The volume per atom and Debye temperature tabulated here were calculated for 11 crystals that contain lanthanum. The calculations used MACE-MPA-0 and were run in MACE 0.3.16.

| crystal | structure | volume per atom (Å³) | elastic Debye temperature (K) |
|---|---|---|---|
| La8SnPb5 | I-4 | 34.430 | 170 |
| LaTeO | Cmce | 23.323 | 214 |
| LaZn3O4 | P-43m | 14.873 | 245 |
| Li2LaIn | Heusler | 22.162 | 317 |
| LaLu2YO6 | P-3m1 | 15.480 | 381 |
| LaScFeBiO6 | R3 | 13.356 | 391 |
| LaYTa2O8 | C2 | 13.347 | 403 |
| Li2LaAl3 | P6/mmm | 19.420 | 427 |
| LaLuSc2O6 | P-3m1 | 14.187 | 445 |
| KLaZr2O6 | Fm-3m | 14.528 | 547 |
| LaB5P | P4mm | 11.895 | 572 |

Of the crystals listed, LaB5P has the highest Debye temperature, at 572 K, and La8SnPb5 the lowest Debye temperature, at 170 K. There is a general tendency for the Debye temperature to be lower where the volume per atom is larger, although the pattern is not strict. An exception is KLaZr2O6 compared with LaYTa2O8: although the volume per atom of KLaZr2O6 is larger (14.528 Å³ against 13.347 Å³), its Debye temperature is higher (547 K against 403 K). In the same way, although the volume per atom of Li2LaAl3 (19.420 Å³) is larger than that of LaZn3O4 (14.873 Å³), the Debye temperature of Li2LaAl3 (427 K) is higher than that of LaZn3O4 (245 K).